### Minimum direct gaps in crystals of space group R-3c that contain oxygen

This table covers 6 crystals of space group R-3c that contain oxygen. It gives their minimum direct gaps, calculated with PBE. The program was Quantum ESPRESSO. The geometries come from an earlier relaxation with LDA. The mean atomic mass is taken directly from the formula.

```
crystal  minimum direct gap (eV)  mean atomic mass (u)
Al2O3                        6.4                    20
Sc2O3                        4.4                    28
LaAlO3                       4.0                    43
Ga2O3                        3.4                    37
In2O3                        1.4                    56
YCoO3                        0.5                    39
```

Al2O3 has the largest minimum direct gap in the table, 6.4 eV. YCoO3 has the smallest minimum direct gap, 0.5 eV. The mean atomic mass and the minimum direct gap tend to move in opposite directions. A higher mean atomic mass usually comes with a smaller minimum direct gap. An exception: LaAlO3 has a higher mean atomic mass than Ga2O3 (43 u against 37 u). Its minimum direct gap is larger all the same (4.0 eV against 3.4 eV). The minimum direct gap decreases step by step in Al2O3 6.4 eV, Ga2O3 3.4 eV, In2O3 1.4 eV. Only one element changes, down the group.